**Calculated values of change in volume per atom and distance to the site's neighbours: lead-doped crystals**

This entry collects change in volume per atom and distance to the site's neighbours for 9 lead-doped crystals. The values come from PET-OMat-S+D3(BJ) calculations carried out in UPET.

```
crystal	crystal structure	defect	change in volume (%)	mean distance to neighbours (Å)
AlIn2N3	P3m1	Pb-doped, cell of 24 atoms	4.830	2.30
VAlC2	P6_3mc	Pb-doped, cell of 32 atoms	2.831	2.22
GaIn3Se3S	P3m1	Pb-doped, cell of 32 atoms	2.036	2.83
CaF2	fluorite	Pb-doped, cell of 48 atoms	1.753	2.51
BiBr3	C2/m	Pb-doped, cell of 32 atoms	1.671	3.02
GaAlAs2	P3m1	Pb-doped, cell of 48 atoms	1.596	2.71
Bi2BrClO2	P4mm	Pb-doped, cell of 24 atoms	1.254	2.52
YPtSb	half-Heusler	Pb-doped, cell of 24 atoms	0.546	2.87
Ba3HfTi2O9	Pmm2	Pb-doped, cell of 30 atoms	-0.351	2.92
```

The largest change in volume per atom here belongs to Pb-doped AlIn2N3 (4.830 %), and the smallest to Pb-doped Ba3HfTi2O9 (-0.351 %). Crystals with a larger change in volume per atom generally have a smaller distance to the site's neighbours, though not without exception. Pb-doped GaIn3Se3S and Pb-doped Bi2BrClO2 run against this trend. The change in volume per atom of Pb-doped GaIn3Se3S is larger (2.036 % versus 1.254 %), while its distance to the site's neighbours is larger (2.83 Å versus 2.52 Å). Comparing Pb-doped BiBr3 with Pb-doped YPtSb gives a further exception. Although the change in volume per atom is larger for Pb-doped BiBr3 (1.671 %) than for Pb-doped YPtSb (0.546 %), the distance to the site's neighbours of Pb-doped BiBr3 (3.02 Å) is larger than that of Pb-doped YPtSb (2.87 Å). Splitting the table, the 3 crystals that contain aluminium give a mean change in volume per atom of 3.086 %, while the others give 1.151 %.